This table collects calculated effective electron mass and band gap for 8 crystals that contain aluminium. The calculations used PW91 and were carried out in Quantum ESPRESSO 7.5. All structures had previously been relaxed with PBE. Unlike the other columns, the mean atomic mass follows from the formula alone.

| crystal | electron mass (mₑ) | mean atomic mass (u) | band gap (eV) |
|---|---|---|---|
| Al4BiSb3 (P-4m2) | 0.05 | 85.3 | 0.708 |
| Al2In2SbAsP2 (Pmm2) | 0.07 | 67.8 | 0.490 |
| Al2SbAs (R3m) | 0.08 | 62.7 | 0.370 |
| Lu2AlGaIn2N6 (Pm) | 0.16 | 63.4 | 1.350 |
| AlAgSeS (Cc) | 0.17 | 61.5 | 1.417 |
| Al4SbAsP2 (Pmm2) | 0.28 | 45.8 | 0.619 |
| LaScAl2O6 (P-3m1) | 0.42 | 33.4 | 3.542 |
| Al2B3PN4 (Imm2) | 0.52 | 17.3 | 1.019 |

Ranked by mean atomic mass, the crystals largely fall in the reverse order in effective electron mass, but the match is not exact. One exception is Lu2AlGaIn2N6 compared with Al2SbAs. Its mean atomic mass of 63.4 u exceeds the 62.7 u of Al2SbAs, while its effective electron mass of 0.16 mₑ is larger than the 0.08 mₑ of Al2SbAs. Al2B3PN4 shows the largest effective electron mass in the table (0.52 mₑ). The smallest effective electron mass belongs to Al4BiSb3 (0.05 mₑ). The 4 crystals that contain antimony have a mean effective electron mass of 0.12 mₑ, against 0.32 mₑ for the others.